## Crystals of space group P-43m: band gap and volume per atom

The table lists 10 crystals of space group P-43m with their band gap and volume per atom, calculated with SCAN in VASP.

| crystal | band gap (eV) | volume per atom (Å³) |
|---|---|---|
| Si3As4 | 0.69 | 21.4 |
| GaIn3Sb4 | 0.00 | 33.2 |
| Ga3AlAs4 | 1.06 | 22.8 |
| Ga4SbN3 | 0.00 | 15.1 |
| NbAg3Se4 | 1.56 | 29.0 |
| Al4As3P | 1.65 | 22.2 |
| Si3Sb4 | 0.00 | 27.6 |
| GaIn3P4 | 1.13 | 24.2 |
| Si3P4 | 0.65 | 18.6 |
| GaAl3As4 | 1.39 | 22.8 |

No steady trend in the band gap is found along Si3P4 0.65 eV, Si3As4 0.69 eV, Si3Sb4 0.00 eV, although only one element changes, down its group. No clear relation between the volume per atom and the band gap is seen in this table. Mean band gap: 0.00 eV for the 3 crystals that contain antimony, 1.16 eV for all others.